Minimum direct gap and mean nearest-neighbour distance of crystals that contain lead

Calculated values of minimum direct gap and mean nearest-neighbour distance for 8 crystals that contain lead follow. Method: PBE+U. Program: Quantum ESPRESSO 7.5. Mean atomic mass is derived from composition and is not a calculated result.

| crystal | minimum direct gap (eV) | mean atomic mass (u) | mean nearest-neighbour distance (Å) |
|---|---|---|---|
| BaTiPbO4 (I4mm) | 2.625 | 65 | 2.176 |
| PbTiO3 (P4mm) | 2.896 | 61 | 1.998 |
| MgTi2PbO6 (I4mm) | 3.110 | 42 | 1.944 |
| HfTiPb2O6 (R3m) | 2.902 | 74 | 2.085 |
| HfTiPb2O6 (Imm2) | 2.876 | 74 | 2.065 |
| Ba2TiPbO6 (Fm-3m) | 1.254 | 63 | 2.203 |
| HfPbO3 (P4mm) | 2.679 | 87 | 2.159 |
| TiSnPb2O6 (Fm-3m) | 2.485 | 68 | 2.167 |

Of these crystals, Ba2TiPbO6 has the largest mean nearest-neighbour distance, at 2.203 Å, and MgTi2PbO6 the smallest mean nearest-neighbour distance, at 1.944 Å. A larger minimum direct gap tends to go with a smaller mean nearest-neighbour distance. BaTiPbO4 and TiSnPb2O6 run against the tendency. BaTiPbO4 has the larger minimum direct gap, 2.625 eV against 2.485 eV, yet the larger mean nearest-neighbour distance, 2.176 Å against 2.167 Å.